The table below lists the calculated work function, mean nearest-neighbour distance, density of states near the Fermi level and surface energy of 16 films with (10-10) faces, obtained with r2SCAN in the unnamed code.

```
crystal,crystal structure,film,work function (eV),mean nearest-neighbour distance (Å),DOS within 0.2 eV of the Fermi level (states/eV per atom),surface energy (J/m²)
Re2C(10-10),P6_3/mmc,9.9 Å,5.1,2.1102,0.431,3.9
Ta2NbC3(10-10),P-3m1,11.0 Å,4.2,2.1169,0.351,3.4
Ti2O(10-10),CdI2 type,7.7 Å,3.8,2.0607,1.454,2.9
Ti3Al2Mo(10-10),P-3m1,7.7 Å,4.0,2.6620,0.833,2.4
MoN(10-10),P6_3/mmc,7.4 Å,4.8,2.1132,0.573,2.3
NbAl5(10-10),P6_322,8.7 Å,3.9,2.7086,0.465,1.8
WC(10-10),wurtzite,10.8 Å,4.3,1.9936,0.309,1.8
MgGa3Ni4(10-10),R-3m,5.9 Å,4.2,2.3964,0.573,1.7
ThAlRh(10-10),P-62m,12.3 Å,2.8,2.7290,0.633,1.5
MoP(10-10),NiAs type,14.0 Å,4.9,2.4029,0.468,1.5
MnInCu4(10-10),P6_3mc,4.2 Å,4.2,2.5202,0.492,1.4
Li2Ga4PtRh(10-10),R-3m,5.0 Å,3.8,2.5417,0.379,1.0
Zn2Al7(10-10),P-31m,4.2 Å,4.4,2.7794,0.395,1.0
NbS(10-10),NiAs type,8.5 Å,4.2,2.4382,0.558,1.0
La2Sn(10-10),P6_3/mmc,19.7 Å,3.2,3.1566,0.951,0.8
CaMg2(10-10),P6_3/mmc,16.2 Å,3.2,3.2392,0.689,0.7
```

Looking down the table, the crystals with a higher surface energy mostly show a smaller mean nearest-neighbour distance. Ta2NbC3(10-10) does not fit this tendency: its surface energy is higher than that of WC(10-10) (3.4 J/m² against 1.8 J/m²), yet its mean nearest-neighbour distance is larger (2.1169 Å against 1.9936 Å). Likewise, the surface energy of Ti3Al2Mo(10-10) (2.4 J/m²) is higher than that of MgGa3Ni4(10-10) (1.7 J/m²), even though the mean nearest-neighbour distance of Ti3Al2Mo(10-10) is larger: 2.6620 Å against 2.3964 Å.